# Reading a table of outward shift of the neighbours and defect formation energy for molybdenum vacancies in crystals that contain selenium

Each row of the table is one of 7 molybdenum vacancies in crystals that contain selenium, and the columns give the outward shift of the neighbours and defect formation energy. These values were obtained by calculation with PET-OMat-S+D3(BJ) in UPET 0.3.1.

| crystal | crystal structure | defect | mean outward shift of neighbours (Å) | defect formation energy (eV) |
|---|---|---|---|---|
| WMo3Se6S2 | Cm | Mo vacancy (site 1 of 3), cell of 23 atoms | -0.03 | 5.3 |
| WMo3Se2S6 | P-6m2 | Mo vacancy (site 2 of 2), cell of 35 atoms | 0.01 | 6.4 |
| Mo2TeSe3 | P-3m1 | Mo vacancy (next to 6 Se), cell of 35 atoms | -0.04 | 4.8 |
| Mo2Se3S | Imm2 | Mo vacancy (next to 4 S and 2 Se), cell of 23 atoms | -0.02 | 5.9 |
| WMoSe4 | P-6m2 | Mo vacancy, −1.2% biaxial strain in the (0001) plane, cell of 23 atoms | -0.06 | 4.8 |
| Mo4TeSeS6 | Cm | Mo vacancy (site 4 of 4), cell of 23 atoms | -0.05 | 4.9 |
| WMoSe3S | P3m1 | Mo vacancy, cell of 23 atoms | -0.03 | 5.5 |

Start by finding the ends of the range. The Mo vacancy in WMo3Se2S6 has the largest outward shift of the neighbours in the table, 0.01 Å, and the Mo vacancy in WMoSe4 has the smallest outward shift of the neighbours, -0.06 Å. Sort the rows by outward shift of the neighbours and the defect formation energy mostly climbs along with it, so a larger outward shift of the neighbours usually means a higher defect formation energy. The Mo vacancy in Mo2TeSe3 and the Mo vacancy in Mo4TeSeS6 run against this tendency. The Mo vacancy in Mo2TeSe3 has the larger outward shift of the neighbours of the two (-0.04 Å and -0.05 Å), while its defect formation energy is lower (4.8 eV and 4.9 eV). Each defect is neutral, and its energy is for atoms exchanged with the pure elements.